This page gives calculated volume per atom and density for 15 crystals of space group I4_1/amd. The calculations were done in the unnamed code at the PBE level. The mean atomic mass is simply derived from the formula, so it does not depend on the calculations.

| crystal | volume per atom (Å³) | mean atomic mass (u) | density (g/cm³) |
|---|---|---|---|
| Sr | 55.6 | 87.62 | 2.62 |
| Sr2Tl | 47.0 | 126.54 | 4.47 |
| Na | 38.5 | 22.99 | 0.99 |
| Te | 31.1 | 127.60 | 6.82 |
| Sn | 28.4 | 118.71 | 6.94 |
| Y2S | 26.7 | 69.96 | 4.35 |
| Mo2Te | 19.9 | 106.50 | 8.89 |
| Ag | 19.8 | 107.87 | 9.07 |
| Pd | 16.9 | 106.42 | 10.46 |
| Os | 16.1 | 190.23 | 19.63 |
| SnH2 | 14.2 | 40.24 | 4.70 |
| CaB2 | 12.3 | 20.57 | 2.78 |
| ZrSiO4 | 11.2 | 30.55 | 4.53 |
| B2P | 10.4 | 17.53 | 2.80 |
| B2C | 7.4 | 11.21 | 2.53 |

- There is a rough trend that the density is higher where the mean atomic mass is higher.
- Sr2Tl and Pd go the other way. Although the mean atomic mass of Sr2Tl (126.54 u) is higher than that of Pd (106.42 u), the density of Sr2Tl (4.47 g/cm³) is lower than that of Pd (10.46 g/cm³).
- Sr2Tl is the less dense of the two even though its atoms are heavier. The reason is that they take up more room, with a volume per atom of 47.0 Å³ against 16.9 Å³ for Pd.
- The density ranges from 0.99 g/cm³ for Na up to 19.63 g/cm³ for Os.

Measured volumes are usually slightly smaller than those from PBE, so the calculated densities are slightly too low.